Here are mean nearest-neighbour distance, Drude plasma energy and longitudinal speed of sound for 10 crystals that contain scandium. Every value was calculated with PBE, using VASP 6.6.1.

| crystal | structure | mean nearest-neighbour distance (Å) | Drude plasma energy (eV) | longitudinal speed of sound (km/s) |
|---|---|---|---|---|
| ScIn3 | Cu3Au type | 3.21 | 6.1 | 3.5 |
| ScSb | rock salt | 2.95 | 2.8 | 4.6 |
| Sc2CuAg | Heusler | 2.91 | 4.7 | 4.7 |
| ScPd3 | Cu3Au type | 2.83 | 4.7 | 4.9 |
| Sc3Cu2Ru | P-3m1 | 2.78 | 4.8 | 5.3 |
| ScAs | rock salt | 2.74 | 2.9 | 5.7 |
| ScAl2Ru3 | P-3m1 | 2.62 | 4.4 | 6.1 |
| ScRh3B | Pm-3m | 2.23 | 3.7 | 6.2 |
| Sc3InN | Pm-3m | 2.42 | 2.9 | 6.6 |
| Sc3AlN | Pm-3m | 2.39 | 3.0 | 8.1 |

Of all entries, Sc3AlN shows the highest longitudinal speed of sound, 8.1 km/s, and ScIn3 the lowest, 3.5 km/s. Crystals with a larger mean nearest-neighbour distance mostly have a lower longitudinal speed of sound, though not in every case. An exception shows up with Sc3InN, whose mean nearest-neighbour distance of 2.42 Å is larger than that of ScRh3B (2.23 Å). Its longitudinal speed of sound, 6.6 km/s, is nonetheless higher than the 6.2 km/s of ScRh3B.